**Crystals of space group R3m: band gaps**

Using HSE06 as implemented in VASP 6.6.1, the band gaps were calculated for 9 crystals of space group R3m. The results are shown below. The structures were not relaxed with the same method: that step was done earlier with PBE. The mean atomic mass is not a result of the calculations. It follows directly from the chemical formula.

<table>
<tr><th>crystal</th><th>band gap (eV)</th><th>mean atomic mass (u)</th></tr>
<tr><td>SrZrO3</td><td>5.0</td><td>45</td></tr>
<tr><td>MgAlGaO4</td><td>4.4</td><td>26</td></tr>
<tr><td>MgTiO3</td><td>3.7</td><td>24</td></tr>
<tr><td>Ge2SnN4</td><td>1.9</td><td>46</td></tr>
<tr><td>MnCdS2</td><td>1.9</td><td>58</td></tr>
<tr><td>GaInSbP</td><td>0.6</td><td>84</td></tr>
<tr><td>TiSn3TeS7</td><td>0.5</td><td>63</td></tr>
<tr><td>In2CS</td><td>0.3</td><td>68</td></tr>
<tr><td>GaInAsN</td><td>0.0</td><td>68</td></tr>
</table>

If we order the crystals by band gap, the mean atomic mass mostly falls along the list. A case that runs against it is SrZrO3, whose band gap of 5.0 eV exceeds the 3.7 eV of MgTiO3, while its mean atomic mass of 45 u is higher than the value for MgTiO3, 24 u. If we separate the 3 crystals that contain oxygen from the rest, the mean band gap is 4.4 eV for the first group and 0.9 eV for the second. Looking down the band gap column, the largest value belongs to SrZrO3 (5.0 eV) and the smallest to GaInAsN (0.0 eV). These results do not settle whether each crystal can be made, and a few of them exist only on paper.